This memo covers 13 crystals that contain germanium. For each one the table gives the effective electron mass and band gap, calculated with SCAN in VASP 6.6.1. Structural relaxation was done separately, with PBEsol, before the calculations reported here.

| crystal | structure | electron mass (mₑ) | band gap (eV) |
|---|---|---|---|
| SiGeO4 | P6_3 | 0.534 | 4.97 |
| GeSnO4 | P6_3 | 0.444 | 3.00 |
| HfGeO4 | P-4m2 | 0.269 | 1.46 |
| TiGeO4 | Pnc2 | 1.443 | 2.86 |
| TlAgGe2O6 | R-3 | 0.300 | 0.70 |
| GePbTeSe | R3m | 0.152 | 0.56 |
| SiGe2SnO8 | Cmmm | 0.268 | 2.39 |
| MgGeN2 | P3m1 | 0.144 | 0.45 |
| ZrGeO4 | I4_1/a | 0.900 | 4.51 |
| TiGe2O6 | C2 | 1.323 | 4.53 |
| Si2GeSnO8 | Pmmm | 0.311 | 2.95 |
| Ge3N2O3 | Cmc2_1 | 0.212 | 1.74 |
| Si5GeSn2 | Cmm2 | 0.313 | 0.38 |

TiGeO4 has the largest effective electron mass in the table, at 1.443 mₑ, and MgGeN2 the smallest effective electron mass, at 0.144 mₑ. Sorting the table by band gap puts most crystals in a similar order by effective electron mass, so a larger band gap usually means a larger effective electron mass. One exception is Ge3N2O3: its band gap is larger than that of Si5GeSn2 (1.74 eV against 0.38 eV), yet its effective electron mass is smaller (0.212 mₑ against 0.313 mₑ). A further counterexample is SiGeO4 compared with TiGeO4. The band gap of SiGeO4 is larger (4.97 eV vs. 2.86 eV), while its effective electron mass of 0.534 mₑ is smaller than the 1.443 mₑ I computed for TiGeO4. Taking only the 10 crystals that contain oxygen, I get a mean effective electron mass of 0.600 mₑ, compared with 0.203 mₑ for all other entries.